## Calculated Young's modulus, minimum optical phonon frequency, transverse speed of sound and elastic constant C11 of crystals of space group I-4m2 that contain nitrogen

The table below lists the Young's modulus, minimum optical phonon frequency, transverse speed of sound and elastic constant C11 of 13 crystals of space group I-4m2 that contain nitrogen, all calculated with PET-OMAD-S in UPET.

```json
[
  {"crystal": "Al2GaAsN2", "Young's modulus (GPa)": 141.97, "min. optical phonon at Γ (cm⁻¹)": 128, "transverse speed of sound (km/s)": 3.48, "C11 (GPa)": 174.38},
  {"crystal": "Al3AsN2", "Young's modulus (GPa)": 141.88, "min. optical phonon at Γ (cm⁻¹)": 142, "transverse speed of sound (km/s)": 3.80, "C11 (GPa)": 178.70},
  {"crystal": "AlIn2AsN2", "Young's modulus (GPa)": 78.06, "min. optical phonon at Γ (cm⁻¹)": 66, "transverse speed of sound (km/s)": 2.19, "C11 (GPa)": 149.58},
  {"crystal": "La3Ge2N3O4", "Young's modulus (GPa)": 268.08, "min. optical phonon at Γ (cm⁻¹)": 67, "transverse speed of sound (km/s)": 3.78, "C11 (GPa)": 336.66},
  {"crystal": "Al2GaAs2N", "Young's modulus (GPa)": 117.30, "min. optical phonon at Γ (cm⁻¹)": 75, "transverse speed of sound (km/s)": 3.18, "C11 (GPa)": 174.05},
  {"crystal": "Al2InAsN2", "Young's modulus (GPa)": 120.13, "min. optical phonon at Γ (cm⁻¹)": 117, "transverse speed of sound (km/s)": 3.06, "C11 (GPa)": 162.06},
  {"crystal": "Al2InAs2N", "Young's modulus (GPa)": 91.42, "min. optical phonon at Γ (cm⁻¹)": 57, "transverse speed of sound (km/s)": 2.68, "C11 (GPa)": 145.65},
  {"crystal": "YGa2N3", "Young's modulus (GPa)": 89.64, "min. optical phonon at Γ (cm⁻¹)": 120, "transverse speed of sound (km/s)": 2.39, "C11 (GPa)": 260.52},
  {"crystal": "AlGa2As2N", "Young's modulus (GPa)": 108.20, "min. optical phonon at Γ (cm⁻¹)": 73, "transverse speed of sound (km/s)": 2.90, "C11 (GPa)": 151.72},
  {"crystal": "Ga3AsN2", "Young's modulus (GPa)": 136.13, "min. optical phonon at Γ (cm⁻¹)": 98, "transverse speed of sound (km/s)": 2.95, "C11 (GPa)": 168.79},
  {"crystal": "B3AsN2", "Young's modulus (GPa)": 490.60, "min. optical phonon at Γ (cm⁻¹)": 278, "transverse speed of sound (km/s)": 6.73, "C11 (GPa)": 475.80},
  {"crystal": "YAl2In2N5", "Young's modulus (GPa)": 138.04, "min. optical phonon at Γ (cm⁻¹)": 71, "transverse speed of sound (km/s)": 3.10, "C11 (GPa)": 272.45},
  {"crystal": "TiAlN", "Young's modulus (GPa)": 169.11, "min. optical phonon at Γ (cm⁻¹)": 221, "transverse speed of sound (km/s)": 3.87, "C11 (GPa)": 238.30}
]
```

On the whole, the Young's modulus is higher where the transverse speed of sound is higher. This is a tendency, not a strict law. Compare Al2GaAs2N with Ga3AsN2. The transverse speed of sound is 3.18 km/s for Al2GaAs2N and 2.95 km/s for Ga3AsN2, so that of Al2GaAs2N is higher. Even so, the Young's modulus of Al2GaAs2N, 117.30 GPa, is lower than that of Ga3AsN2, 136.13 GPa. The transverse speed of sound spans a range from 2.19 km/s for AlIn2AsN2 up to 6.73 km/s for B3AsN2.